Crystals of three elements: effective electron mass and minimum direct gap

For 12 crystals of three elements, effective electron mass and minimum direct gap were calculated with PBE using CP2K. The results are listed below. All structures had been relaxed with LDA before these calculations.

```
crystal   structure  electron mass (mₑ)  minimum direct gap (eV)
CaHfO3         Pnma               0.822                      4.8
LaYO3          P3m1               0.860                      4.5
Zn5CdTe6       C222               0.065                      0.6
ZrHf3O8       P-4m2               0.982                      4.5
CdSnO3         C2/m               0.139                      0.6
LaPO4          Cmcm               0.622                      4.9
NbInO4         Cmmm               0.678                      2.1
GaAlSb2          Cm               0.089                      0.4
GeSn2N4      P2_1/m               0.157                      0.9
Ti3SnO8        C2/m               0.735                      1.8
TaNbO5       Pmc2_1               0.689                      2.7
GaInO3     P6_3/mmc               0.206                      2.0
```

Effective electron mass and minimum direct gap tend to rise together: where effective electron mass is larger, minimum direct gap is usually larger. Compare Ti3SnO8 and LaPO4: Ti3SnO8 has the larger effective electron mass (0.735 mₑ, 0.622 mₑ), yet its minimum direct gap of 1.8 eV is smaller than that of LaPO4, 4.9 eV.